# Table of net spin moments per atom for crystals that contain selenium

This table holds calculated values, not measured ones: the net spin moments per atom of 14 crystals that contain selenium, obtained with PBEsol in GPAW. The mean atomic mass is not a result of the calculations. It follows from the formula.

| crystal | net moment per atom (μB) | mean atomic mass (u) |
|---|---|---|
| Mn2TeSe (Cm) | 0.00 | 79 |
| Mn2SeO (P-4m2) | 0.00 | 51 |
| Mn2SeO (R-3m) | 0.00 | 51 |
| MnSe (R-3m) | 0.00 | 67 |
| Li2FeSe3 (Cmc2_1) | 0.00 | 51 |
| Co3Se4 (C2/m) | 0.04 | 70 |
| TiTlSeO (Pmm2) | 0.06 | 87 |
| Nb3NiSe6 (P6_322) | 0.12 | 81 |
| VInSe4 (P2_1/c) | 0.24 | 80 |
| Mn3RuSe8 (R-3) | 0.26 | 75 |
| HfVSe4 (R-3m) | 0.32 | 91 |
| Nb3MnSe6 (P6_322) | 0.41 | 81 |
| V3Sb2Se3 (P-62m) | 0.46 | 79 |
| AlFeBi2Se6 (R3) | 0.47 | 97 |

Crystals with a larger net spin moment per atom mostly have a higher mean atomic mass as well. V3Sb2Se3 and TiTlSeO go against this: with 0.46 μB against 0.06 μB, V3Sb2Se3 has the larger net spin moment per atom, while its mean atomic mass (79 u) is lower than that of TiTlSeO (87 u). Averaged over the 3 crystals that contain vanadium, the net spin moment per atom is 0.34 μB, compared with 0.12 μB for the remaining crystals.